The table below lists the Fermi velocity and formation energy of 6 crystals that contain scandium, all calculated with PW91 in SIESTA.

```
crystal	mean Fermi velocity (×10⁵ m/s)	formation energy (eV/atom)
Sc2V (P-6m2)	2.7	0.2159
ScAg (CsCl type)	4.3	-0.3134
ScGaP2 (R-3m)	4.8	-0.6276
ScGaAs2 (R-3m)	4.9	-0.5582
ScZnAlPd (F-43m)	5.4	-0.7102
ScS (rock salt)	7.2	-2.0332
```

Crystals with a higher Fermi velocity tend to have a lower formation energy, though the rule is not without exceptions. The tendency does not hold for ScGaAs2 and ScGaP2. Here the crystal with the higher Fermi velocity, ScGaAs2 (4.9 ×10⁵ m/s against 4.8 ×10⁵ m/s), has the higher formation energy: -0.5582 eV/atom against -0.6276 eV/atom. Of all the crystals in the table, Sc2V has the highest formation energy, 0.2159 eV/atom, and ScS the lowest, -2.0332 eV/atom.